## Maximum shift of a host atom and outward shift of the neighbours: results for point defects in crystals that contain platinum

This table holds maximum shift of a host atom and outward shift of the neighbours for 7 point defects in crystals that contain platinum. The calculations used PBE as implemented in the unnamed plane-wave code.

| crystal | crystal structure | defect | max. shift of a host atom (Å) | mean outward shift of neighbours (Å) |
|---|---|---|---|---|
| InPt5Pb | P4/mmm | Pb vacancy, cell of 27 atoms | 0.057 | -0.05 |
| FeCoNiPt | P4/mmm | Ni-on-Pt antisite, cell of 32 atoms | 0.058 | -0.04 |
| PtRu5 | P-6m2 | Ru vacancy (site 2 of 3), +1.5% biaxial strain in the (0001) plane, cell of 23 atoms | 0.116 | -0.04 |
| TiPt8 | I4/mmm | Ti-on-Pt antisite (next to 11 Pt and 1 Ti), cell of 27 atoms | 0.102 | -0.04 |
| Cd2PdPt | C2/m | Cd-on-Pt antisite, cell of 36 atoms | 0.118 | 0.03 |
| ZrPt3Si4 | Pm | Pt-on-Si antisite (site 4 of 4), cell of 32 atoms | 0.410 | 0.08 |
| GaPt | P2_13 | Pt-on-Ga antisite, cell of 32 atoms | 0.176 | 0.13 |

A larger outward shift of the neighbours tends to go with a larger maximum shift of a host atom. The trend fails for the Pt-on-Ga antisite in GaPt and the Pt-on-Si antisite in ZrPt3Si4. The Pt-on-Ga antisite in GaPt has the larger outward shift of the neighbours of the two, 0.13 Å against 0.08 Å. Still, its maximum shift of a host atom is smaller, at 0.176 Å against 0.410 Å. The maximum shift of a host atom is largest for the Pt-on-Si antisite in ZrPt3Si4, with 0.410 Å, and smallest for the Pb vacancy in InPt5Pb, with 0.057 Å.